**Calculated density of states near the Fermi level, density and band gap for crystals of space group P6_3/mmc**

For 8 crystals of space group P6_3/mmc we computed the density of states near the Fermi level, density and band gap with r2SCAN in the unnamed plane-wave code, and the results are collected in the table. The mean atomic mass in the table is not a result of the calculations but follows directly from the formula.

```
crystal  DOS within 0.2 eV of the Fermi level (states/eV per atom)  density (g/cm³)  band gap (eV)  mean atomic mass (u)
Sn                                                             0.0              5.6            0.0                 118.7
TaIr3                                                          0.3             21.2            0.0                 189.4
NiSi                                                           0.4              4.8            0.0                  43.4
TaPd3                                                          0.5             13.6            0.0                 125.1
Mn3Pt                                                          0.5             12.8            0.0                  90.0
TaNi3                                                          0.5             12.4            0.0                  89.3
Ni3Sn                                                          0.6              9.8            0.0                  73.7
TaRu3                                                          1.2             13.8            0.0                 121.0
```

There is a tendency in the table: a higher mean atomic mass mostly comes with a higher density. The tendency does not hold for Sn and TaNi3. The mean atomic mass of Sn is higher, 118.7 u compared with 89.3 u, but its density, 5.6 g/cm³, is lower than that of TaNi3, 12.4 g/cm³. Although the atoms of Sn are heavier, Sn is the less dense of the two because they take up more room: 35.368 Å³ per atom against 11.979 Å³ for TaNi3. A similar mean atomic mass does not mean a similar density. Sn and TaRu3 have 118.7 u and 121.0 u for the mean atomic mass, but 5.6 g/cm³ and 13.8 g/cm³ for the density.